Crystals of four elements: elastic constant C44, mean nearest-neighbour distance and elastic constant C13

We calculated the elastic constant C44, mean nearest-neighbour distance and elastic constant C13 of 9 crystals of four elements with EAM in LAMMPS 22 Jul 2025, and the results are listed below.

```
crystal     structure  C44 (GPa)  mean nearest-neighbour distance (Å)  C13 (GPa)
TiTaW2Mo4        R-3m     104.52                               2.7510        170
Co3Pd3PtW       P-4m2      96.10                               2.6654        208
Fe2Co2NiPd       P3m1      47.32                               2.5194         93
Fe2CoNi4Pd     P4/mmm      96.38                               2.5160        134
Fe4CoNi2Pt     P4/mmm      94.43                               2.5132        146
CoNiCuMo        I-4m2      72.97                               2.5078        121
Fe4CoNiPd2        R3m      44.32                               2.4765        103
FeCoNiPd         P4mm     104.17                               2.4740        159
Fe2Co2NiPt     P4/mmm     120.22                               2.4455        172
```

On the whole, crystals with a higher elastic constant C13 also have a higher elastic constant C44, though not every pair follows this. Not every crystal fits, though. Co3Pd3PtW has a higher elastic constant C13 than TiTaW2Mo4 (208 GPa against 170 GPa), yet a lower elastic constant C44 (96.10 GPa against 104.52 GPa).